### Results for crystals of space group I4/mcm: maximum atomic spin moments

I computed the maximum atomic spin moments of 7 crystals of space group I4/mcm at the r2SCAN level with VASP, and the table below summarizes the values. Before these calculations, I relaxed all structures with PBEsol. The mean atomic mass in the table is not a result of the calculations but follows directly from the chemical formula.

```
crystal  mean atomic mass (u)  max. spin moment of an atom (μB)
MnSn2                   97.45                               2.9
FeBi2                  157.93                               2.8
CrSb2                   98.51                               2.8
Fe2B                    40.83                               2.3
FeGe2                   67.03                               1.8
Mn2C                    40.63                               1.7
SrRuO3                  47.34                               1.4
```

The maximum atomic spin moment ranges from 1.4 μB for SrRuO3 to 2.9 μB for MnSn2. The maximum atomic spin moment and the mean atomic mass mostly rise together in this table: a larger maximum atomic spin moment usually goes with a higher mean atomic mass. For MnSn2 and FeBi2, the trend is reversed: MnSn2 has the larger maximum atomic spin moment of the two (2.9 μB and 2.8 μB), but the mean atomic mass of MnSn2 (97.45 u) is lower than that of FeBi2 (157.93 u).